# Calculated values of Fermi velocity and density of states near the Fermi level for crystals of three elements

For 13 crystals of three elements, we calculated the Fermi velocity and density of states near the Fermi level with LDA, using Quantum ESPRESSO. The results are given below. All structures used here were relaxed beforehand with PBEsol.

```
crystal            mean Fermi velocity (×10⁵ m/s)  DOS within 0.2 eV of the Fermi level (states/eV per atom)
MgNi2Sn (Heusler)                            6.71                                                      0.482
NbCrN2 (P4/mmm)                              5.86                                                      0.459
TaMoN2 (P-6m2)                               4.90                                                      0.441
BaTaSe2 (P-6m2)                              4.70                                                      0.499
TiTaGe2 (R-3m)                               4.03                                                      0.600
FeNiPt2 (P2/m)                               3.41                                                      0.971
AlCoCu2 (P4mm)                               3.38                                                      0.542
TaAlN2 (P3m1)                                3.18                                                      0.491
TiNi2Au (Heusler)                            3.12                                                      1.019
TaRuN2 (P-6m2)                               2.61                                                      0.884
AlGaCo2 (P4/mmm)                             2.60                                                      0.524
NbVC (P3m1)                                  2.39                                                      0.613
V2SbTe (P-6m2)                               2.04                                                      0.915
```

The Fermi velocity mostly decreases as the density of states near the Fermi level increases. FeNiPt2 departs from this trend. Its density of states near the Fermi level is higher than that of AlGaCo2 (0.971 states/eV per atom against 0.524 states/eV per atom), yet its Fermi velocity is higher (3.41 ×10⁵ m/s against 2.60 ×10⁵ m/s). MgNi2Sn and TaAlN2 are close in density of states near the Fermi level (0.482 states/eV per atom versus 0.491 states/eV per atom) but differ clearly in Fermi velocity (6.71 ×10⁵ m/s versus 3.18 ×10⁵ m/s).